GPAW 26.7.0 calculations with r2SCAN provided the change in volume per atom and distance to the site's neighbours of the 7 point defects in crystals that contain antimony in the table.

| crystal | crystal structure | defect | change in volume (%) | mean distance to neighbours (Å) |
|---|---|---|---|---|
| B3SbAs2 | P3m1 | Sn-doped, cell of 24 atoms | 2.19 | 2.2391 |
| TiNbSbO6 | P-1 | 8.33% N | 1.68 | 2.0861 |
| In3SbP2 | C222 | 25% Si | 1.04 | 2.5866 |
| NbFeSb | half-Heusler | Pb-doped, cell of 24 atoms | 0.78 | 2.6232 |
| CsHgSb | P6_3/mmc | 25% Sn | 0.39 | 2.8286 |
| Ga6SbAs5 | R3 | 10% Si | −0.30 | 2.4083 |
| GaInSb2 | P-4m2 | 25% Ge | −0.64 | 2.7213 |

The distance to the site's neighbours tends to fall as the change in volume per atom rises across the table. Contrary to this tendency, the distance to the site's neighbours of Pb-doped NbFeSb (2.6232 Å) is larger than that of Ga6SbAs5 with 10% Si (2.4083 Å), even though the change in volume per atom of Pb-doped NbFeSb (0.78 %) is larger than that of Ga6SbAs5 with 10% Si (−0.30 %). Of the crystals listed, Sn-doped B3SbAs2 has the largest change in volume per atom (2.19 %) and GaInSb2 with 25% Ge the smallest (−0.64 %).